Formation energy, volume per atom and density of crystals that contain titanium

Below, 11 crystals that contain titanium are listed together with their formation energy, volume per atom and density. All values were computed in Quantum ESPRESSO with PBEsol.

\begin{tabular}{lrrr}
\hline
crystal & formation energy (eV/atom) & volume per atom (Å³) & density (g/cm³) \\
\hline
TiZn2Pt (Heusler) & -0.4931 & 14.016 & 11.1 \\
HfTi (CsCl type) & 0.1318 & 18.886 & 10.0 \\
ZrHf2TiO8 (Pmm2) & -3.4076 & 10.629 & 8.1 \\
HfTiSi2 (P2\_1/m) & -0.8553 & 15.681 & 7.5 \\
Ti2AlSn (P6\_3/mmc) & -0.2092 & 17.960 & 5.6 \\
Ti2Co (antifluorite) & -0.0264 & 15.616 & 5.5 \\
Ti8C3N (C222) & -0.8710 & 12.850 & 4.7 \\
Sc6TiAlN8 (Fm-3m) & -1.9400 & 10.554 & 4.5 \\
Ti2InTlS6 (Pmm2) & -0.7631 & 22.579 & 4.5 \\
TiSi (rock salt) & -0.4908 & 15.970 & 3.9 \\
Sc2TiO5 (Cmc2\_1) & -3.4821 & 12.335 & 3.7 \\
\hline
\end{tabular}

A higher formation energy is, for most entries, accompanied by a larger volume per atom. This does not apply to every pair. Ti2Co has a higher formation energy than Ti2InTlS6 (-0.0264 eV/atom and -0.7631 eV/atom) and nevertheless a smaller volume per atom (15.616 Å³ and 22.579 Å³).